This entry collects density, elastic constant C33 and elastic constant C11 for 7 crystals that contain nitrogen. None of the values is measured: I calculated all of them in SevenNet 0.13.0 with SevenNet-0.

```json
[
  {"crystal": "In2TeN", "structure": "R-3m", "density (g/cm³)": 7.21, "C33 (GPa)": 66.06, "C11 (GPa)": 58},
  {"crystal": "Mg2SiSnN4", "structure": "I-4", "density (g/cm³)": 4.16, "C33 (GPa)": 188.32, "C11 (GPa)": 201},
  {"crystal": "InBN2", "structure": "P-4m2", "density (g/cm³)": 6.18, "C33 (GPa)": 303.74, "C11 (GPa)": 294},
  {"crystal": "AlGa2N3", "structure": "P6_3mc", "density (g/cm³)": 5.08, "C33 (GPa)": 331.72, "C11 (GPa)": 328},
  {"crystal": "Hf2Ti2TaN5", "structure": "R3m", "density (g/cm³)": 10.94, "C33 (GPa)": 354.06, "C11 (GPa)": 392},
  {"crystal": "Ta6CN2", "structure": "P-31m", "density (g/cm³)": 15.11, "C33 (GPa)": 374.15, "C11 (GPa)": 380},
  {"crystal": "Zr3MoN4", "structure": "P-6m2", "density (g/cm³)": 7.58, "C33 (GPa)": 432.70, "C11 (GPa)": 321}
]
```

Where one crystal has a higher elastic constant C11 than another, its elastic constant C33 is usually higher too. Compare Hf2Ti2TaN5 and Zr3MoN4. Although the elastic constant C11 of Hf2Ti2TaN5 (392 GPa) is higher than that of Zr3MoN4 (321 GPa), the elastic constant C33 of Hf2Ti2TaN5 (354.06 GPa) is lower than that of Zr3MoN4 (432.70 GPa). No crystal here exceeds the elastic constant C33 of Zr3MoN4, which is 432.70 GPa, and none falls below that of In2TeN, which is 66.06 GPa.